On the Young's modulus, elastic constant C44 and maximum zone-centre phonon frequency without LO shift of crystals that contain titanium

We calculated the Young's modulus, elastic constant C44 and maximum zone-centre phonon frequency without LO shift of 8 crystals that contain titanium with SevenNet-0, running SevenNet, and the values are set out in the table below. The column with the mean atomic mass did not come from the calculations but from the formulas.

```
crystal             mean atomic mass (u)  Young's modulus (GPa)  C44 (GPa)  max. phonon at Γ, no LO shift (cm⁻¹)
TiNbN2 (P-6m2)                     42.20                    370        112                                597.92
Ti4NbN5 (R-3m)                     35.44                    312        180                                609.65
TiMoB2 (I4_1md)                    41.36                    268        101                                698.15
BaSrTiNbO6 (F-43m)                 46.17                    205         77                                643.90
Ti4Ga2CN (P-3m1)                   44.62                    164         60                                560.02
LaTiAl2O6 (P-3m1)                  33.67                    162        110                                677.74
TiTaW2 (F-43m)                    149.12                     88         30                                186.27
LaYTi2Se6 (Fm-3m)                  79.74                     52         11                                262.54
```

- The Young's modulus and the elastic constant C44 went largely together: a higher Young's modulus usually came with a higher elastic constant C44.
- This did not hold for BaSrTiNbO6 and LaTiAl2O6. The Young's modulus of BaSrTiNbO6 was higher (205 GPa against 162 GPa), while its elastic constant C44 was lower (77 GPa against 110 GPa).
- The values of the elastic constant C44 spanned the range between LaYTi2Se6, with 11 GPa, and Ti4NbN5, with 180 GPa.
- Crystals that contain niobium, of which there were 3, had a mean elastic constant C44 of 123 GPa, compared with 62 GPa for all others.